## Volume per atom, elastic constant C13 and minimum optical phonon frequency of crystals that contain gallium

For 13 crystals that contain gallium, the volume per atom, elastic constant C13 and minimum optical phonon frequency were calculated with PET-OMAD-S using UPET. The results are collected in the following table.

| crystal | volume per atom (Å³) | C13 (GPa) | min. optical phonon at Γ (cm⁻¹) |
|---|---|---|---|
| Al6GaBSb8 (P-42m) | 27.453 | 41.35 | 52 |
| Ga2InBiN2 (P3m1) | 18.002 | 30.78 | 23 |
| Zn4GaAuOs2 (R-3m) | 13.995 | 108.61 | 48 |
| YGa5N6 (P-3m1) | 10.234 | 75.09 | 67 |
| GaIr2As (P-6m2) | 16.088 | 145.05 | 85 |
| Ga3InB2P6 (P3m1) | 17.798 | 46.41 | 42 |
| NaGaTeSe (P4/mmm) | 23.561 | 16.92 | −102 |
| Ga2In4Sb5P (P3m1) | 30.924 | 25.27 | 23 |
| AlGa3P4 (R3m) | 20.197 | 40.93 | 61 |
| GaCuAg (I4mm) | 14.361 | 98.04 | 117 |
| AlGa2SbAs2 (I-4m2) | 24.630 | 43.60 | 60 |
| Al3Ga2Sb4As (R3m) | 27.588 | 28.28 | 33 |
| Sc3Al2GaN6 (R3) | 12.420 | 120.88 | 133 |

Crystals with a larger volume per atom tend to have a lower elastic constant C13, although the relation is not strict. The trend does not hold for all pairs. The volume per atom of GaIr2As is larger than that of YGa5N6 (16.088 Å³ against 10.234 Å³), but its elastic constant C13 is higher (145.05 GPa against 75.09 GPa). AlGa2SbAs2 and Ga2InBiN2 also depart from the tendency. The volume per atom of AlGa2SbAs2 is larger (24.630 Å³ compared with 18.002 Å³), but its elastic constant C13 is higher, at 43.60 GPa against 30.78 GPa for Ga2InBiN2. Taken as a group, the 4 crystals that contain antimony have a mean volume per atom of 27.649 Å³, against 16.295 Å³ for the rest of the table. The volume per atom ranges from 10.234 Å³ for YGa5N6 to 30.924 Å³ for Ga2In4Sb5P.

By convention, imaginary phonon frequencies appear in the table with a negative sign. A structure exhibiting one or more of them is not stable in its present form. These calculations do not establish that each of the crystals can be prepared, and some have so far been described only on paper.